### Results for crystals of space group I4mm: density and volume per atom

Below are calculated values for 11 crystals of space group I4mm. The table gives the density and volume per atom, computed with PET-OMAD-S in UPET. The calculations do not give the mean atomic mass. It is derived from the formula of each crystal.

```
crystal,mean atomic mass (u),density (g/cm³),volume per atom (Å³)
VMoSe5,77.39,3.7,34.4
VMoS5,43.88,2.5,29.3
ZnPb2TeS2,111.92,6.8,27.5
HgSnPb3S5,110.12,7.5,24.4
SrPdGe3,82.39,6.8,20.2
LaRhGe3,91.94,7.9,19.3
ScBiTeO2,82.71,7.7,17.7
VMoO5,32.41,3.3,16.3
CuAgAu,122.80,13.6,15.0
AlCoAg,64.59,8.0,13.4
ZrHf2CN2,81.37,11.5,11.8
```

In general, a higher density goes with a smaller volume per atom. HgSnPb3S5 and VMoO5 break the tendency. With 7.5 g/cm³, HgSnPb3S5 has a higher density than VMoO5, which has 3.3 g/cm³. Yet the volume per atom of HgSnPb3S5, 24.4 Å³, is larger than that of VMoO5, 16.3 Å³.

HgSnPb3S5 is denser than VMoO5, although it has the larger volume per atom. Its atoms are heavier on average: 110.12 u against 32.41 u. This explains the difference. At the top of the range in volume per atom is VMoSe5, with 34.4 Å³. At the bottom is ZrHf2CN2, with 11.8 Å³. Down the group, the volume per atom rises without a break: VMoO5 16.3 Å³, VMoS5 29.3 Å³, VMoSe5 34.4 Å³.